The table below lists 12 crystals that contain platinum with their formation energy, Drude plasma energy, c-axis product of resistivity and mean free path and Fermi velocity. All values were calculated with PBEsol in the unnamed code.

```
crystal,formation energy (eV/atom),Drude plasma energy (eV),c-axis product of resistivity and mean free path (×10⁻¹⁶ Ω m²),mean Fermi velocity (×10⁵ m/s)
TiCuPtW (P4mm),-0.1732,3.479,16.72,2.171
Ti2AlPt (P3m1),-0.4526,3.583,46.52,2.520
CuPt (NiAs type),0.3718,5.399,6.64,2.667
TiAlPt2 (P4mm),-0.8438,3.295,11.04,3.117
Pt3Mo (I4/mmm),-0.2974,5.305,13.98,4.266
PtRhRu2 (P4mm),-0.0049,8.156,6.67,4.905
PtRhRu2 (I4/mmm),0.0457,8.889,3.72,4.952
Ta2PtRu (I4/mmm),-0.4832,6.310,12.62,5.721
PtWMo2 (P4/mmm),-0.0837,7.697,5.27,6.057
Cu2AgPt (P4mm),-0.0091,6.822,11.01,8.007
Au3Pt (I4/mmm),0.0341,6.799,9.66,8.746
Pt2Si (I4/mmm),-0.7496,7.226,6.25,10.518
```

- The Fermi velocity ranges from 2.171 ×10⁵ m/s for TiCuPtW up to 10.518 ×10⁵ m/s for Pt2Si.
- If you compare pairs of crystals, the one with the higher Drude plasma energy mostly also has the higher Fermi velocity.
- Compare PtRhRu2 (P4mm) with Au3Pt: PtRhRu2 (P4mm) has a higher Drude plasma energy (8.156 eV versus 6.799 eV), and still its Fermi velocity of 4.905 ×10⁵ m/s is lower than the 8.746 ×10⁵ m/s of Au3Pt.